Gap between filled and empty levels, substitution energy and change in volume per atom across a set of beryllium-doped crystals

Here are 7 beryllium-doped crystals with their gap between filled and empty levels, substitution energy and change in volume per atom. Every value comes from an r2SCAN calculation in VASP.

```
crystal	crystal structure	defect	gap between filled and empty levels (eV)	substitution energy (eV)	change in volume (%)
CdS	zinc blende	Be-doped, cell of 32 atoms	1.7	-0.42	-3.5
ZnO	wurtzite	Be-doped, cell of 36 atoms	1.4	-2.13	-2.8
MgGeAs2	I-42d	Be-doped, cell of 40 atoms	1.2	0.96	-2.0
Mg2Cd4TeSe5	P3m1	Be-doped, cell of 48 atoms	0.8	1.85	-1.5
GaAlAs2	P3m1	Be-doped, cell of 48 atoms	0.0	1.29	-1.2
Al7As5P2	R3m	Be-doped, cell of 42 atoms	0.0	1.79	-1.1
CuBS2	I-42d	Be-doped, cell of 32 atoms	0.0	-1.15	1.7
```

Gap between filled and empty levels and change in volume per atom roughly move against each other: where the gap between filled and empty levels is larger, the change in volume per atom is mostly smaller.

All defects here are neutral. Their energies are for atoms exchanged with the pure elements.